Calculated surface energy, density of states near the Fermi level and mean nearest-neighbour distance for films that contain copper

We ran PBE calculations in GPAW for 12 films that contain copper, and the table gives their surface energy, density of states near the Fermi level and mean nearest-neighbour distance.

| crystal | crystal structure | film | surface energy (J/m²) | DOS within 0.2 eV of the Fermi level (states/eV per atom) | mean nearest-neighbour distance (Å) |
|---|---|---|---|---|---|
| TiCu(001) | P4/nmm | 17.8 Å | 2.52 | 1.0 | 2.6023 |
| NiCuRu(110) | I4mm | 3.7 Å | 2.09 | 1.5 | 2.4129 |
| Co2Cu(110) | I4/mmm | 9.0 Å | 2.05 | 1.0 | 2.4222 |
| Fe2NiCu(110) | P4/mmm | 5.4 Å | 2.05 | 0.9 | 2.4707 |
| YCoCuP2(100) | I-4m2 | 7.7 Å | 1.39 | 0.6 | 2.3592 |
| Al2Cu(110) | antifluorite | 8.2 Å | 1.28 | 0.5 | 2.5203 |
| AlCu(11-20) | WC type | 5.6 Å | 1.12 | 0.4 | 2.4823 |
| Cu2AgSn(010) | P2_1/m | 9.0 Å | 0.69 | 0.3 | 2.6749 |
| In4CuAg(100) | I422 | 13.7 Å | 0.55 | 0.5 | 2.8049 |
| ZnCuS2(010) | Pmc2_1 | 6.5 Å | 0.41 | 0.9 | 2.2539 |
| CuAsS(010) | Pnma | 7.7 Å | 0.37 | 0.3 | 2.2644 |
| CuSe2(010) | Pnnm | 18.7 Å | 0.14 | 0.5 | 2.4341 |

- No crystal here exceeds the surface energy of TiCu(001), which is 2.52 J/m², and none falls below that of CuSe2(010), which is 0.14 J/m².
- There is a tendency for the surface energy to be higher in crystals whose density of states near the Fermi level is higher.
- ZnCuS2(010) and Al2Cu(110) go against this. The density of states near the Fermi level is 0.9 states/eV per atom for ZnCuS2(010) and 0.5 states/eV per atom for Al2Cu(110), while the surface energy is 0.41 J/m² for ZnCuS2(010) and 1.28 J/m² for Al2Cu(110), so ZnCuS2(010) has the lower surface energy despite its higher density of states near the Fermi level.
- CuSe2(010) and Cu2AgSn(010) also go against the tendency. The density of states near the Fermi level of CuSe2(010) is higher, at 0.5 states/eV per atom compared with 0.3 states/eV per atom for Cu2AgSn(010), but its surface energy is lower, with 0.14 J/m² against 0.69 J/m².